We calculated the volume per atom and density of 6 crystals of space group P4/nmm with r2SCAN, using VASP, and collect the values below. No calculation was needed for the mean atomic mass, which follows from the formula.

| crystal | volume per atom (Å³) | density (g/cm³) | mean atomic mass (u) |
|---|---|---|---|
| CsLiCl2 | 28.383 | 3.1 | 52.7 |
| BaScGeF | 25.303 | 4.5 | 68.5 |
| TiAg | 17.141 | 7.5 | 77.9 |
| HfSiS | 16.555 | 8.0 | 79.5 |
| LaZnSbO | 21.438 | 6.6 | 85.5 |
| BaTiGe | 32.631 | 4.4 | 85.9 |

HfSiS reaches the highest density in the table (8.0 g/cm³), while CsLiCl2 has the lowest (3.1 g/cm³). As the volume per atom grows, the density tends to fall, though not in every case.

An exception appears between BaTiGe (volume per atom 32.631 Å³, density 4.4 g/cm³) and CsLiCl2 (volume per atom 28.383 Å³, density 3.1 g/cm³). The volume per atom is larger for BaTiGe, but its density is higher. Why is BaTiGe denser than CsLiCl2 when its atoms occupy more volume? Its atoms are heavier on average, at 85.9 u versus 52.7 u, and that accounts for the difference.